Band gap, density and volume per atom across a set of crystals that contain mercury

GPAW was used with r2SCAN to calculate band gap, density and volume per atom. The calculations cover 10 crystals that contain mercury. The table below gives the results.

```
crystal,structure,band gap (eV),density (g/cm³),volume per atom (Å³)
Al2HgC2,P-3m1,0.0,6.998,13.2
Cu4Hg2GeSnSe8,Amm2,0.0,6.371,24.1
CdHgC2S6,R-3,0.5,4.278,20.5
Hg2Pb2TeSe3,Fmm2,0.4,6.805,36.0
Hg4TeSeS2,Cm,0.0,7.597,29.3
LaHg2,P6/mmm,0.0,11.170,26.8
Ga2HgSe4,I-4,1.5,5.936,26.2
HgPbS2,P3m1,1.0,6.411,30.6
ZnHgSeS,R3m,0.3,6.468,24.2
HgPb2Te3,P-3m1,0.0,8.485,32.5
```

- For HgPbS2 the density is 6.411 g/cm³, and for ZnHgSeS it is 6.468 g/cm³. These are close. The band gap is 1.0 eV and 0.3 eV, which is a clear difference.
- Sorting by density gives a rough picture of the band gap. Crystals with a higher density mostly have a smaller band gap.
- Hg2Pb2TeSe3 and Cu4Hg2GeSnSe8 are an example of an exception. Although the density of Hg2Pb2TeSe3 is higher, at 6.805 g/cm³ against 6.371 g/cm³, its band gap is larger, at 0.4 eV against 0.0 eV.